**Values of density, maximum atomic spin moment, degree of spin polarisation near the Fermi level and volume per atom in crystals of three elements**

Calculated density, maximum atomic spin moment, degree of spin polarisation near the Fermi level and volume per atom (method PBEsol, code VASP 6.6.1) are tabulated for 7 crystals of three elements.

| crystal | density (g/cm³) | max. spin moment of an atom (μB) | degree of spin polarisation (%) | volume per atom (Å³) |
|---|---|---|---|---|
| MnCdO2 (P3m1) | 5.7 | 4.3 | 65 | 14.557 |
| Fe3Co3Pt2 (P-4m2) | 12.6 | 2.7 | 43 | 12.053 |
| FeCo4Ni (P3m1) | 9.3 | 2.2 | 54 | 10.462 |
| Co3PdPt3 (R3) | 15.6 | 1.9 | 53 | 13.209 |
| VAlO3 (R-3) | 4.5 | 1.8 | 100 | 9.224 |
| Co4NiCu5 (Cm) | 9.4 | 1.6 | 63 | 10.866 |
| Co2CuRu (Imm2) | 10.3 | 1.3 | 12 | 11.430 |

A higher degree of spin polarisation near the Fermi level mostly goes with a lower density. Compare Co3PdPt3 and Co2CuRu: degree of spin polarisation near the Fermi level 53 % and 12 %, density 15.6 g/cm³ and 10.3 g/cm³. Despite the higher degree of spin polarisation near the Fermi level, Co3PdPt3 has the higher density.